## Elastic constant C12, lattice parameter a and minimum optical phonon frequency of crystals of space group P-3m1 that contain arsenic

The table lists the elastic constant C12, lattice parameter a and minimum optical phonon frequency of 8 crystals of space group P-3m1 that contain arsenic, all calculated with PET-MAD-S 1.6 in UPET.

```
crystal      C12 (GPa)   a (Å)  min. optical phonon at Γ (cm⁻¹)
V3WAs4           92.78  3.2644                             91.8
GaIn2AsP2        84.12  3.8143                             56.8
BaSrMg4As4       23.62  4.4488                             60.2
BaPb2As2         49.59  5.2074                             53.0
Ca2AsF           16.66  4.0271                           -151.1
AlIn2AsP2        54.74  3.7910                             80.6
As3Se2S          51.66  3.9064                             67.8
Ag3Bi2AsSe6      47.14  4.0779                           -103.6
```

As the minimum optical phonon frequency goes up, the elastic constant C12 mostly goes up with it. Take BaSrMg4As4 and BaPb2As2: the minimum optical phonon frequency is higher for BaSrMg4As4 (60.2 cm⁻¹ against 53.0 cm⁻¹), but the elastic constant C12 is lower (23.62 GPa against 49.59 GPa). The same thing happens with As3Se2S and GaIn2AsP2. As3Se2S has the higher minimum optical phonon frequency of the two, 67.8 cm⁻¹ compared with 56.8 cm⁻¹, and still its elastic constant C12 of 51.66 GPa is lower than that of GaIn2AsP2, which is 84.12 GPa. V3WAs4 has the highest minimum optical phonon frequency in the table, 91.8 cm⁻¹, while Ca2AsF has the lowest, -151.1 cm⁻¹. Look for negative entries in the phonon frequencies. Those are imaginary frequencies written with a minus sign, and they tell us the structure isn't stable as it stands.